For 7 films with (110) faces, the electron affinity, ionisation energy and band gap were calculated in Quantum ESPRESSO 7.5 at the PBEsol level and are listed in the table.

| crystal | crystal structure | film | electron affinity (eV) | ionisation energy (eV) | band gap (eV) |
|---|---|---|---|---|---|
| TiSnS4(110) | – | 8 Å, S at the surface | 5.512 | 6.10 | 0.6 |
| Zr3Sn3Se2S10(110) | – | 8 Å, Se at the surface | 5.336 | 6.06 | 0.7 |
| CdO(110) | zinc blende | 7.2 Å | 5.170 | 5.77 | 0.6 |
| Cs5I2Cl3(110) | – | 14 Å, I at the surface | 1.730 | 5.05 | 3.3 |
| CsI(110) | CsCl type | 6.4 Å | 1.508 | 5.05 | 3.5 |
| Sc2GaN3(110) | I4/mmm | 8.8 Å | 2.853 | 3.92 | 1.1 |
| Sc2Ga3N5(110) | – | 8 Å, Sc at the surface | 2.490 | 3.12 | 0.6 |

The band gap and the electron affinity tend to move in opposite directions: where the band gap is larger, the electron affinity is usually smaller. The tendency does not hold for Zr3Sn3Se2S10(110) and Sc2Ga3N5(110). With a band gap of 0.7 eV against 0.6 eV, Zr3Sn3Se2S10(110) still has an electron affinity of 5.336 eV, which is larger than the 2.490 eV of Sc2Ga3N5(110).